For 15 crystals of space group P1, the band gaps were computed with CP2K using LDA. The values are collected in the table below. Geometries were taken from an earlier relaxation with PBEsol. The mean atomic mass is not a calculated result. It follows directly from the chemical formula.

| crystal | mean atomic mass (u) | band gap (eV) |
|---|---|---|
| GaAlAs2 | 61.64 | 0.8 |
| SiGe2SnO8 | 35.00 | 3.3 |
| Ge6Se7S5 | 63.83 | 1.5 |
| Cd10Hg2Te10SeS | 121.35 | 0.2 |
| In4Cu4TeSe3S4 | 75.39 | 0.0 |
| TiSi2GeN4O2 | 26.47 | 2.5 |
| Al2GaInN4 | 36.82 | 1.7 |
| ScAlGa2O6 | 30.74 | 3.0 |
| Ge2SnTe2Se | 99.69 | 0.3 |
| Ga2Ag2SeS3 | 66.29 | 0.0 |
| Ge2BiSbTe5 | 123.78 | 0.0 |
| Ge2Se3S | 69.04 | 1.4 |
| Ge2SeS3 | 53.40 | 1.8 |
| InCuTeS | 84.51 | 0.0 |
| InCuSeS | 72.35 | 0.0 |

Of the crystals listed, 3 contain oxygen. Their mean band gap is 2.9 eV, against 0.6 eV for the remainder. Broadly speaking, mean atomic mass and band gap move in opposite directions: the crystals whose mean atomic mass is higher mostly show a smaller band gap. The tendency is not without exceptions. Thus Ge2SnTe2Se has a higher mean atomic mass than Ga2Ag2SeS3 (99.69 u against 66.29 u), yet its band gap is larger: 0.3 eV compared with 0.0 eV. Measured band gaps are usually larger than those obtained with LDA.